Here are 8 antimony-doped crystals with their distance to the site's neighbours and substitution energy. Every value comes from an r2SCAN+D3(BJ) calculation run in VASP 6.6.1.

| crystal | crystal structure | defect | mean distance to neighbours (Å) | substitution energy (eV) |
|---|---|---|---|---|
| TaW3Te2S6 | P3m1 | Sb-doped, cell of 36 atoms | 3.1628 | 0.160 |
| Mo2TeSe2S | P3m1 | Sb-doped, cell of 36 atoms | 2.7615 | 0.912 |
| PtSnS4 | P-3m1 | Sb-doped, cell of 24 atoms | 2.6163 | 1.030 |
| VSnSe2S2 | P-3m1 | Sb-doped, cell of 24 atoms | 2.5798 | 1.189 |
| SnC7 | P-43m | Sb-doped, cell of 32 atoms | 1.9367 | 1.250 |
| WMoSe2S2 | P3m1 | Sb-doped, cell of 24 atoms | 2.7656 | 2.117 |
| Mo2SeS3 | P-3m1 | Sb-doped, cell of 36 atoms | 2.7846 | 2.152 |
| TaSe2 | P6_3/mmc | Sb-doped, cell of 24 atoms | 2.7535 | 3.506 |

In this set, the substitution energy does not follow the distance to the site's neighbours in any obvious way. On average, the distance to the site's neighbours is 2.3776 Å for the 3 crystals that contain tin and 2.8456 Å for the others. Sb-doped WMoSe2S2 and Sb-doped TaSe2 have nearly the same distance to the site's neighbours, 2.7656 Å and 2.7535 Å, but clearly different substitution energies: 2.117 eV against 3.506 eV. All defects are taken as neutral. Their energies assume that atoms are exchanged with the pure elements.